# Crystals that contain carbon and their minimum direct gaps

Below are 14 crystals that contain carbon. The columns give their minimum direct gaps. These values come from B3LYP calculations in VASP 6.6.1. The structures used here come from a relaxation with PBEsol. The column for mean atomic mass needs no calculation. It follows directly from the formula.

| crystal | mean atomic mass (u) | minimum direct gap (eV) |
|---|---|---|
| SnC (P6_3mc) | 65.36 | 2.146 |
| SnC (wurtzite) | 65.36 | 2.257 |
| HfSiC2 (P3m1) | 57.65 | 2.564 |
| VInC2 (R3m) | 47.45 | 2.213 |
| SiSnC2 (P6_3mc) | 42.70 | 3.863 |
| SiSnC2 (P-4m2) | 42.70 | 3.440 |
| ZrSiC2 (P3m1) | 35.83 | 1.980 |
| GeSiC2 (P-4m2) | 31.18 | 3.344 |
| CuCSN (R3m) | 30.41 | 4.132 |
| KSrCO3F (P-6m2) | 29.39 | 6.198 |
| KC (Immm) | 25.55 | 4.963 |
| KC (I4_1/acd) | 25.55 | 4.973 |
| TiSiC2 (P-4m2) | 24.99 | 2.004 |
| TiSiC2 (P3m1) | 24.99 | 2.128 |

There is no clear trend of the minimum direct gap with the mean atomic mass in this table. Among the crystals here, 3 contain potassium. For these, the minimum direct gap averages 5.378 eV. For all others it averages 2.734 eV. Only one element differs along TiSiC2 (P3m1) 2.128 eV, ZrSiC2 1.980 eV, HfSiC2 2.564 eV. It moves down its group. The minimum direct gap does not follow a single direction.